**Bulk modulus, maximum zone-centre phonon frequency without LO shift, minimum optical phonon frequency and mean nearest-neighbour distance of crystals of space group P3m1 that contain carbon from calculation**

Calculations with PBE in VASP 6.6.1 provided the bulk modulus, maximum zone-centre phonon frequency without LO shift, minimum optical phonon frequency and mean nearest-neighbour distance of the 10 crystals of space group P3m1 that contain carbon listed here.

```
crystal,bulk modulus (GPa),"max. phonon at Γ, no LO shift (cm⁻¹)",min. optical phonon at Γ (cm⁻¹),mean nearest-neighbour distance (Å)
TaNbC,240.11,630,143.23,2.1957
Si7GeC8,207.74,917,97.95,1.9012
ZrHfCN,235.00,682,156.48,2.3032
ZrWC,219.00,608,128.56,2.1978
HfWC,237.09,637,115.40,2.1907
TiWC,241.44,665,178.48,2.1218
Si3C,107.76,697,136.04,2.0327
Nb2CO,191.02,655,127.16,2.0243
Si2PbC3,155.29,862,101.24,1.9376
VAlC2,162.73,775,124.29,1.9387
```

The highest maximum zone-centre phonon frequency without LO shift belongs to Si7GeC8 (917 cm⁻¹). The lowest belongs to ZrWC (608 cm⁻¹). Crystals with a larger mean nearest-neighbour distance mostly have a lower maximum zone-centre phonon frequency without LO shift. The tendency fails for ZrHfCN and HfWC. Although ZrHfCN has the larger mean nearest-neighbour distance, 2.3032 Å against 2.1907 Å, its maximum zone-centre phonon frequency without LO shift of 682 cm⁻¹ is higher than the 637 cm⁻¹ of HfWC. Along TiWC 665 cm⁻¹, ZrWC 608 cm⁻¹, HfWC 637 cm⁻¹, where a single element moves down its group, the maximum zone-centre phonon frequency without LO shift goes up at some steps and down at others. Averaged over the 3 crystals that contain silicon, the maximum zone-centre phonon frequency without LO shift is 825 cm⁻¹, compared with 665 cm⁻¹ for the rest.